### Volume per atom and density of states near the Fermi level of crystals of space group P4/mmm

The table below lists the volume per atom and density of states near the Fermi level of 12 crystals of space group P4/mmm, all calculated with PBE in VASP 6.6.1.

```
crystal   volume per atom (Å³)  DOS within 0.2 eV of the Fermi level (states/eV per atom)
Sr2VGaO6                11.907                                                       0.09
SrMgH4                  12.543                                                       0.05
KSrNb2O6                13.209                                                       0.18
NiRuSi4                 14.251                                                       0.35
InCu6Sn                 14.529                                                       0.30
ZnAlPt6                 15.089                                                       0.75
AlW                     15.528                                                       0.57
Al6Co2Pt                15.916                                                       0.51
Mg6GaSn                 21.628                                                       0.42
Zn2TeSe                 21.784                                                       0.42
MgIn                    23.577                                                       0.41
LuYSn6                  26.065                                                       0.51
```

No crystal in the table exceeds ZnAlPt6 in density of states near the Fermi level, which reaches 0.75 states/eV per atom there, and none falls below SrMgH4, at 0.05 states/eV per atom. The volume per atom and the density of states near the Fermi level tend to move together. A larger volume per atom usually comes with a higher density of states near the Fermi level, but not in every case. One exception is MgIn compared with ZnAlPt6. Although the volume per atom of MgIn is larger, at 23.577 Å³ against 15.089 Å³, its density of states near the Fermi level of 0.41 states/eV per atom is lower than the 0.75 states/eV per atom of ZnAlPt6. Likewise, when we compare Zn2TeSe with AlW, Zn2TeSe has the larger volume per atom of the two, at 21.784 Å³ versus 15.528 Å³, whereas its density of states near the Fermi level, 0.42 states/eV per atom, is lower than that of AlW, which is 0.57 states/eV per atom.